# Crystals that contain bismuth and their formation energy, band gap and volume per atom

Below are 16 crystals that contain bismuth. Their formation energy, band gap and volume per atom were calculated with r2SCAN+D4. The program was VASP.

```
crystal              formation energy (eV/atom)  band gap (eV)  volume per atom (Å³)
BiSbBr2O2 (Imma)                        −1.3256          1.914                  20.6
BiS2 (C2/m)                             −0.4265          1.327                  24.1
BiS2 (P6_3/mmc)                          0.0031          0.000                  24.2
AlGa3BiAs3 (Amm2)                       −0.3067          0.000                  24.7
BiS2 (Pa-3)                             −0.0933          0.000                  25.1
BiSbS3 (R3m)                            −0.3796          0.817                  25.4
BiSCl (Pnma)                            −0.8426          2.183                  26.0
InBiSe3 (R3m)                           −0.5500          1.074                  27.4
BiSeCl (Pnma)                           −0.7997          1.974                  28.1
BiSbTe2S (R3m)                          −0.2119          1.023                  30.7
Bi2Sb2Te3Se3 (C2/m)                     −0.2756          0.218                  31.2
InBiTe3 (R3m)                           −0.3202          0.370                  33.5
BiSbTe3 (R3m)                           −0.1986          0.513                  34.1
BiSbTe3 (R-3m)                          −0.2013          0.502                  34.1
BiSbTe3 (P2/m)                          −0.2031          0.510                  34.2
Cs3BiBr6 (Fm-3m)                        −1.6985          3.844                  47.3
```

The formation energy ranges from −1.6985 eV/atom for Cs3BiBr6 to 0.0031 eV/atom for BiS2 (P6_3/mmc). Compare the band gap with the formation energy. Where the band gap is larger, the formation energy tends to be lower. The tendency does not hold for BiSbTe3 (R3m) and AlGa3BiAs3. The band gap of BiSbTe3 (R3m) is 0.513 eV, that of AlGa3BiAs3 is 0.000 eV. The formation energy of BiSbTe3 (R3m) is −0.1986 eV/atom, that of AlGa3BiAs3 is −0.3067 eV/atom, so it is higher for BiSbTe3 (R3m). Take the 6 crystals that contain tellurium. Their formation energies average −0.2351 eV/atom. The remaining crystals average −0.6419 eV/atom.